### Table of density of states near the Fermi level and work function for films with (100) faces

With PBE in VASP 6.6.1, we calculate the density of states near the Fermi level and work function of 12 films with (100) faces and list them below. All structures here are relaxed beforehand with PBEsol.

| crystal | crystal structure | film | DOS within 0.2 eV of the Fermi level (states/eV per atom) | work function (eV) |
|---|---|---|---|---|
| TiNiGe2(100) | Pmn2_1 | 7.7 Å | 0.61 | 4.281 |
| MoP2(100) | C2/m | 14.7 Å | 0.34 | 4.546 |
| CoNiSi4(100) | C2/m | 12.3 Å | 0.26 | 4.886 |
| MoSiGe(100) | Pnma | 6.2 Å | 0.58 | 4.858 |
| IrO2(100) | rutile | 9.0 Å | 0.69 | 6.266 |
| ZrTiSi2(100) | – | 10 Å, Zr at the surface | 0.58 | 3.567 |
| RhTe2(100) | Pnnm | 8.1 Å | 0.64 | 4.551 |
| NiPt2Te3(100) | C2/m | 8.3 Å | 0.54 | 4.694 |
| CoGe(100) | C2/m | 17.1 Å | 0.67 | 4.467 |
| InPb4Te5(100) | I4/mmm | 9.0 Å | 0.12 | 3.982 |
| TiSi(100) | Cmmm | 7.2 Å | 0.69 | 3.886 |
| In3SbAs2(100) | – | 8 Å, As at the surface | 0.50 | 4.228 |

We see no clear link between the work function and the density of states near the Fermi level here. Compare CoNiSi4(100) and MoSiGe(100). Their work function nearly matches (4.886 eV, 4.858 eV), while the density of states near the Fermi level clearly differs (0.26 states/eV per atom, 0.58 states/eV per atom).